Using VASP at the PBEsol level, I obtained the lattice parameter a and shear modulus for 14 crystals of space group P6_3/mmc that contain antimony, as tabulated below.

| crystal | a (Å) | shear modulus (GPa) |
|---|---|---|
| Rb3Sb | 6.29 | 5 |
| K3Sb | 6.02 | 7 |
| CsHgSb | 4.85 | 13 |
| NaHgSb | 4.77 | 13 |
| KHgSb | 4.81 | 15 |
| KZnSb | 4.50 | 20 |
| KBeSb | 4.19 | 25 |
| Li3Sb | 4.64 | 25 |
| BaLiSb | 4.88 | 25 |
| SiSb | 4.69 | 25 |
| BaAgSb | 4.80 | 28 |
| CaAuSb | 4.63 | 29 |
| SrAuSb | 4.68 | 31 |
| Li2CuSb | 4.40 | 32 |

As a rule, though not without exceptions, the crystals with a higher shear modulus are those whose lattice parameter a is smaller. Compare BaAgSb and KZnSb. The shear modulus of BaAgSb is higher (28 GPa against 20 GPa), but its lattice parameter a is larger (4.80 Å against 4.50 Å), contrary to the tendency. SrAuSb is a further exception: its shear modulus is higher than that of KBeSb (31 GPa against 25 GPa), yet its lattice parameter a is larger than that of KBeSb (4.68 Å against 4.19 Å). I find the highest shear modulus for Li2CuSb and the lowest for Rb3Sb, at 32 GPa and 5 GPa respectively. I find a mean shear modulus of 14 GPa for the 3 crystals that contain mercury, and of 23 GPa for all others.